## Calculated density and mean nearest-neighbour distance of crystals that contain tungsten

Calculations with PBEsol in GPAW 26.7.0 provided the density and mean nearest-neighbour distance for the 7 crystals that contain tungsten in the following table. Unlike the other columns, the mean atomic mass follows from the formula alone and was not calculated.

```
crystal   structure  density (g/cm³)  mean atomic mass (u)  mean nearest-neighbour distance (Å)
Al2WMoN4       P3m1            7.308                    49                               1.9026
ZrTaW4N6       P3m1           14.616                    91                               2.1556
TaW3C2     P6_3/mmc           16.438                   126                               2.2530
WS2            Pnma            7.791                    83                               2.3447
WSnSeS3        Ima2            5.651                    80                               2.4361
VW3Si7Ge       Imm2            8.990                    73                               2.5679
VW        CsCl type           13.697                   117                               2.6442
```

There is a tendency for the mean atomic mass to be higher where the density is higher. For Al2WMoN4 and WSnSeS3, the tendency is reversed. Although Al2WMoN4 has the higher density (7.308 g/cm³ against 5.651 g/cm³), its mean atomic mass of 49 u is lower than that of WSnSeS3, 80 u. The lower density of WSnSeS3 comes from its volume per atom, 23.40 Å³ compared with 11.07 Å³ for Al2WMoN4. This outweighs its heavier atoms.